Using VASP with PBE, we computed the density and minimum direct gap of 9 crystals of space group C2 that contain nitrogen, and the table reports the results. It should be kept in mind that these calculations do not establish whether every crystal listed can be made. Some exist only on paper.

\begin{tabular}{lrr}
\hline
crystal & density (g/cm³) & minimum direct gap (eV) \\
\hline
MgGeSn2N4 & 5.347 & 0.90 \\
Hf3Si3N8 & 7.327 & 1.87 \\
ScGaN2 & 5.518 & 1.79 \\
Al3B5N8 & 2.863 & 2.94 \\
ScInN2 & 6.329 & 1.74 \\
Mg2SiSnN4 & 4.189 & 2.17 \\
YSc3Al2N6 & 4.415 & 1.39 \\
ScAlN2O8 & 2.841 & 3.89 \\
ScAlN2 & 4.111 & 1.92 \\
\hline
\end{tabular}

The largest minimum direct gap in the table belongs to ScAlN2O8 (3.89 eV), and the smallest to MgGeSn2N4 (0.90 eV). The minimum direct gap and the density broadly move in opposite directions: a larger minimum direct gap usually goes with a lower density. An example that departs from the trend is Hf3Si3N8. Its minimum direct gap of 1.87 eV lies above the 0.90 eV of MgGeSn2N4, yet its density is higher: 7.327 g/cm³ against 5.347 g/cm³. A further exception is found for ScGaN2 and YSc3Al2N6: ScGaN2 has the larger minimum direct gap (1.79 eV against 1.39 eV), yet its density of 5.518 g/cm³ is higher than the value of 4.415 g/cm³ for YSc3Al2N6. Taking only the 4 crystals that contain aluminium, the mean minimum direct gap comes to 2.54 eV. Over all other entries it is 1.69 eV.